# Calculated mean nearest-neighbour distance, density, minimum optical phonon frequency and maximum atomic spin moment of crystals that contain europium

For 6 crystals that contain europium, the mean nearest-neighbour distance, density, minimum optical phonon frequency and maximum atomic spin moment were calculated with PBEsol using the unnamed code, and the results are collected in the table below.

| crystal | mean nearest-neighbour distance (Å) | density (g/cm³) | min. optical phonon at Γ (cm⁻¹) | max. spin moment of an atom (μB) |
|---|---|---|---|---|
| EuSn3 (Cu3Au type) | 3.3114 | 8.215 | 53.5 | 6.7 |
| EuAlGe (P-6m2) | 2.7179 | 6.271 | 56.7 | 6.7 |
| EuAl4 (I4/mmm) | 2.7140 | 4.224 | 94.3 | 6.7 |
| EuAl2GaAs (P3m1) | 2.6252 | 5.396 | 84.3 | 6.7 |
| EuGaO3 (C2/m) | 1.9746 | 6.521 | 97.2 | 6.0 |
| EuB6 (Pm-3m) | 1.8533 | 5.124 | 140.5 | 6.6 |

In terms of minimum optical phonon frequency, the extremes are EuB6 (140.5 cm⁻¹) and EuSn3 (53.5 cm⁻¹). On the whole, the minimum optical phonon frequency tends to fall as the mean nearest-neighbour distance rises. The tendency does not hold for EuAl4 and EuAl2GaAs. The mean nearest-neighbour distance is 2.7140 Å for EuAl4 and 2.6252 Å for EuAl2GaAs, while the minimum optical phonon frequency is 94.3 cm⁻¹ and 84.3 cm⁻¹ respectively, so the minimum optical phonon frequency of EuAl4 is higher. For EuAlGe, the mean nearest-neighbour distance is 2.7179 Å and the minimum optical phonon frequency 56.7 cm⁻¹. For EuAl4, the figures are 2.7140 Å and 94.3 cm⁻¹, so a similar mean nearest-neighbour distance comes with a clearly different minimum optical phonon frequency.